The values in the table were not taken from experiment but calculated with MACE-MPA-0 in MACE 0.3.16: they gave the shear modulus, minimum optical phonon frequency and density of 12 crystals of space group I-4.

| crystal | shear modulus (GPa) | min. optical phonon at Γ (cm⁻¹) | density (g/cm³) |
|---|---|---|---|
| ScAl2InN4 | 68 | 172.6 | 4.422 |
| Ga4InN5 | 86 | 143.7 | 6.204 |
| YNbGe2O8 | 70 | 143.1 | 5.709 |
| ScNbGe2O8 | 72 | 139.9 | 5.470 |
| LiAgB2O4 | 75 | 130.2 | 4.696 |
| Al5As4P | 38 | 117.3 | 3.390 |
| Li2ZnSnS4 | 20 | 99.8 | 3.102 |
| B2AsPO8 | 47 | 78.5 | 3.017 |
| Zn4BeSe5 | 30 | 75.5 | 4.939 |
| Cu4SiSnO8 | 18 | 68.8 | 5.020 |
| AlPSe4 | 11 | 50.0 | 3.685 |
| ZnCu2SnO4 | 16 | 28.4 | 5.881 |

The shear modulus was highest for Ga4InN5 and lowest for AlPSe4, with values of 86 GPa and 11 GPa. On the whole, the minimum optical phonon frequency was higher where the shear modulus was higher. This did not hold for LiAgB2O4 and ScAl2InN4. Although the shear modulus was higher for LiAgB2O4 (75 GPa) than for ScAl2InN4 (68 GPa), the minimum optical phonon frequency of LiAgB2O4 (130.2 cm⁻¹) was lower than that of ScAl2InN4 (172.6 cm⁻¹). We split the table into the 3 crystals that contain tin and the others. The mean shear modulus was 18 GPa for the first group and 55 GPa for the second. Whether all of these crystals can actually be made was not settled by the calculations, and some of them exist only on paper.